### Point defects in crystals that contain silicon: distance to the site's neighbours and change in volume per atom

For 10 point defects in crystals that contain silicon, the distance to the site's neighbours and change in volume per atom were calculated with GFN1-xTB, using tblite 0.8.0. The values are given in the table below.

| crystal | crystal structure | defect | mean distance to neighbours (Å) | change in volume (%) |
|---|---|---|---|---|
| Si2Ge3Sn | I-4m2 | In-doped, cell of 30 atoms | 2.681 | −0.6 |
| SiGe2 | P3m1 | 6.25% As, +4.5% biaxial strain in the (0001) plane | 2.555 | −1.5 |
| Si3Ge5Sn2 | C2 | Al-doped, cell of 30 atoms | 2.472 | 0.4 |
| CoSi | P2_13 | In-doped, cell of 32 atoms | 2.701 | 2.2 |
| Co4Si3Ge | R3 | Sn-doped, cell of 32 atoms | 2.619 | −0.1 |
| SiC | P6_3mc | In-doped, +1% biaxial strain in the (0001) plane, cell of 32 atoms | 2.188 | 1.4 |
| SiGe7 | P-43m | Al-doped, cell of 32 atoms | 2.503 | 0.8 |
| SiGe | Pmna | 6.25% P, −3% biaxial strain in the (001) plane | 2.426 | −0.4 |
| Si4SnC5 | R3m | Sb-doped, cell of 70 atoms | 2.135 | 0.5 |
| Si5SnC6 | P3m1 | 5% Ga | 2.093 | 0.8 |

The largest change in volume per atom in the table is found for In-doped CoSi (2.2 %), the smallest for SiGe2 with 6.25% As (−1.5 %). No consistent connection is found between the change in volume per atom and the distance to the site's neighbours of the crystals listed.